Listed below are 11 crystals of space group R3m together with their band gap, formation energy, effective hole mass and density. Each value comes from a calculation with PBEsol in VASP 6.6.1.

| crystal | band gap (eV) | formation energy (eV/atom) | hole mass (mₑ) | density (g/cm³) |
|---|---|---|---|---|
| CsClO3 | 5.231 | −0.872 | 3.0 | 3.7 |
| Zr2Si3C5 | 0.953 | −0.058 | 1.6 | 4.3 |
| NaSbSeO | 1.269 | −0.908 | 1.1 | 5.2 |
| Cs2SeI3Br3 | 1.061 | −1.034 | 1.0 | 4.7 |
| LaTlAsCl | 1.774 | −1.255 | 0.8 | 5.9 |
| B2CS | 0.773 | −0.079 | 0.4 | 3.1 |
| Zn4PbTe5 | 0.570 | −0.315 | 0.3 | 6.0 |
| Cd2Pb3SeS4 | 0.518 | −0.525 | 0.3 | 7.4 |
| Mg2Zn2Te3Se | 0.613 | −0.625 | 0.3 | 4.6 |
| Al3B2As5 | 0.423 | −0.068 | 0.2 | 4.1 |
| Cd5Se4S | 0.498 | −0.567 | 0.2 | 5.5 |

In most cases, a larger band gap goes together with a larger effective hole mass. Comparing LaTlAsCl with Zr2Si3C5 shows an exception. The band gap of LaTlAsCl is larger (1.774 eV against 0.953 eV), while its effective hole mass is smaller (0.8 mₑ against 1.6 mₑ). Of the crystals in the table, 3 contain sulfur. Their mean effective hole mass is 0.3 mₑ, while the remaining crystals average 1.0 mₑ. Whether all of these crystals can be made is not something these calculations can tell. Some of them are known only on paper.